### Results for crystals that contain iridium: Poisson's ratio and c-axis product of resistivity and mean free path

Below are 13 crystals that contain iridium with their Poisson's ratio and c-axis product of resistivity and mean free path, each calculated with PBEsol using VASP.

```
crystal            Poisson's ratio  c-axis product of resistivity and mean free path (×10⁻¹⁶ Ω m²)
CuIr2 (I4/mcm)               0.411                                                           4.962
IrO2 (rutile)                0.346                                                          15.301
In2Ir (I4/mcm)               0.326                                                          12.932
TiAl2Ir (I-4m2)              0.321                                                           6.792
Al3NiRhIr (P4mm)             0.312                                                          10.652
AlCuIrRu (P4mm)              0.312                                                          22.101
SrGa2Ir3 (P6/mmm)            0.296                                                           6.878
TaAlIr2 (P4/mmm)             0.278                                                           9.708
CuPtIrRu (P4mm)              0.276                                                          11.947
Al3Co2Ir (P-3m1)             0.274                                                          16.223
AlIr2W (P4/mmm)              0.255                                                          14.009
RhIr (P4/mmm)                0.248                                                           3.794
LaIr2Si2 (I4/mmm)            0.232                                                          11.038
```

No crystal here exceeds AlCuIrRu in c-axis product of resistivity and mean free path (22.101 ×10⁻¹⁶ Ω m²), and none falls below RhIr (3.794 ×10⁻¹⁶ Ω m²). The Poisson's ratio and the c-axis product of resistivity and mean free path show no clear relation in this table.